For 6 films that contain cadmium, the minimum direct gap and ionisation energy were calculated with PBE+D3 using Quantum ESPRESSO 7.5, and the results are given below. Before these calculations, all structures had been relaxed with PBEsol.

| crystal | crystal structure | film | minimum direct gap (eV) | ionisation energy (eV) |
|---|---|---|---|---|
| CdHgTeSe(11-20) | R3m | 8.9 Å | 0.8 | 5.23 |
| ZnCdTe2(11-20) | R3m | 8.9 Å | 1.6 | 5.25 |
| CdHgTeS(11-20) | R3m | 8.7 Å | 0.9 | 5.33 |
| MgCd2Te3(010) | Imm2 | 13.7 Å | 1.7 | 5.49 |
| ZnCd2SeS2(010) | Imm2 | 18.2 Å | 1.4 | 5.69 |
| CdZnS2(11-20) | P3m1 | 7.9 Å | 2.2 | 6.11 |

Of all entries, CdZnS2(11-20) has the highest ionisation energy, 6.11 eV, and CdHgTeSe(11-20) the lowest, 5.23 eV. In this table, ionisation energy and minimum direct gap tend to rise together. Against this tendency, CdHgTeS(11-20) combines a higher ionisation energy than ZnCdTe2(11-20) (5.33 eV against 5.25 eV) with a minimum direct gap that is smaller (0.9 eV against 1.6 eV).